**Crystals of space group P4/mmm: calculated density and minimum optical phonon frequency**

For 8 crystals of space group P4/mmm, the density and minimum optical phonon frequency were calculated with PET-OMat-S in UPET and are given in the table.

```
crystal	density (g/cm³)	min. optical phonon at Γ (cm⁻¹)
Co6SiGe	8.59	120
ScVCd2O6	5.63	-433
GeSnTe2	6.17	-103
TiTaW2	14.92	102
V2AlFe3	6.97	136
Ca2VSnO6	4.59	-130
Al4Co2NiPt	7.96	67
FeAgPd6	10.91	98
```

Crystals with a higher minimum optical phonon frequency tend to have a higher density. An exception appears when V2AlFe3 is compared with FeAgPd6. With a minimum optical phonon frequency of 136 cm⁻¹ against 98 cm⁻¹, V2AlFe3 has the higher minimum optical phonon frequency, while its density (6.97 g/cm³) is lower than that of FeAgPd6 (10.91 g/cm³).

The 3 crystals that contain vanadium have a mean minimum optical phonon frequency of -142 cm⁻¹. The others have a mean minimum optical phonon frequency of 57 cm⁻¹. Of all entries, V2AlFe3 has the highest minimum optical phonon frequency (136 cm⁻¹) and ScVCd2O6 the lowest minimum optical phonon frequency (-433 cm⁻¹).

The phonon frequencies are tabulated with imaginary values written as negative numbers. A structure with an imaginary frequency is not stable in this form. These results do not establish that every crystal listed can be synthesised. Some of the crystals are known only from calculations.